The table lists the maximum atomic spin moment and gap between filled and empty levels of 14 silicon vacancies. All values were calculated with PBE in GPAW 26.7.0. Before these calculations, all structures had been relaxed with PBEsol.

| crystal | crystal structure | defect | max. spin moment of an atom (μB) | gap between filled and empty levels (eV) |
|---|---|---|---|---|
| Si9Ge | R3m | Si vacancy (site 9 of 9), cell of 29 atoms | 0.0 | 0.00 |
| HfSiC2 | P3m1 | Si vacancy (site 2 of 3), cell of 35 atoms | 0.0 | 0.00 |
| Si5GeN8 | I-4 | Si vacancy (site 2 of 2), cell of 27 atoms | 0.2 | 0.00 |
| Ge2SiN4 | Cc | Si vacancy, cell of 27 atoms | 0.3 | 0.05 |
| Si3Ge3N8 | C2 | Si vacancy (site 1 of 2), cell of 27 atoms | 0.3 | 0.02 |
| Si2GeN4 | Cc | Si vacancy (site 1 of 2), cell of 27 atoms | 0.3 | 0.00 |
| Si2CN4 | Aea2 | Si vacancy, cell of 27 atoms | 0.3 | 0.10 |
| Si3N4 | P31c | Si vacancy (site 2 of 2), cell of 27 atoms | 0.3 | 0.00 |
| Si2N2O | Cmc2_1 | Si vacancy, cell of 29 atoms | 0.4 | 0.23 |
| Si3Bi4O12 | I-43d | Si vacancy, cell of 37 atoms | 0.4 | 0.00 |
| HfSi2GeO8 | I-4 | Si vacancy (site 1 of 2), cell of 23 atoms | 0.4 | 0.59 |
| ZrHfSi2O8 | I-4 | Si vacancy (site 2 of 2), cell of 23 atoms | 0.4 | 0.47 |
| Si3GeO8 | C2 | Si vacancy (site 1 of 2), cell of 23 atoms | 0.6 | 0.88 |
| SiGeO4 | P2_1 | Si vacancy, cell of 23 atoms | 0.6 | 1.10 |

The 6 crystals that contain oxygen have a mean gap between filled and empty levels of 0.55 eV. For the others, the mean is 0.02 eV. The maximum atomic spin moment generally increases with the gap between filled and empty levels. This holds for most, though not necessarily all, of the crystals. Compare the Si vacancy in Ge2SiN4 with the Si vacancy in Si3Bi4O12. The gap between filled and empty levels is 0.05 eV for the Si vacancy in Ge2SiN4 and 0.00 eV for the Si vacancy in Si3Bi4O12. The maximum atomic spin moment, however, is 0.3 μB for the Si vacancy in Ge2SiN4 and 0.4 μB for the Si vacancy in Si3Bi4O12, so that of the Si vacancy in Ge2SiN4 is smaller.